# Crystals that contain gallium: calculated elastic constant C44, Young's modulus and band gap

For 8 crystals that contain gallium, the table gives the elastic constant C44, Young's modulus and band gap. These values come from calculations with optB88-vdW, carried out in CP2K.

\begin{tabular}{lrrrr}
\hline
crystal & structure & C44 (GPa) & Young's modulus (GPa) & band gap (eV) \\
\hline
GaN & zinc blende & 142.0 & 251.53 & 1.41 \\
GaP & zinc blende & 63.0 & 123.11 & 1.35 \\
AlGa2As2P & I-4m2 & 55.1 & 106.95 & 0.93 \\
GaAs & zinc blende & 47.8 & 92.86 & 0.00 \\
YGaN2 & P-4m2 & 29.5 & 91.10 & 0.39 \\
AlGaSbAs & P3m1 & 26.6 & 82.81 & 0.00 \\
AlGaBi2 & P3m1 & 16.7 & 51.93 & 0.00 \\
GaAgO2 & R-3m & 14.0 & 121.32 & 0.53 \\
\hline
\end{tabular}

The Young's modulus and the band gap tend to move together. A higher Young's modulus usually comes with a larger band gap, but not in every case. The tendency does not always hold. For GaAs the Young's modulus is 92.86 GPa, for YGaN2 it is 91.10 GPa. The band gap of GaAs is 0.00 eV, which is smaller than the 0.39 eV of YGaN2. Consider the series GaN 1.41 eV, GaP 1.35 eV, GaAs 0.00 eV. Only one element changes, moving down its group, and each step brings a smaller value of the band gap. Compare GaP with GaAgO2. The Young's modulus is almost equal (123.11 GPa against 121.32 GPa), while the band gap is 1.35 eV for the one and 0.53 eV for the other.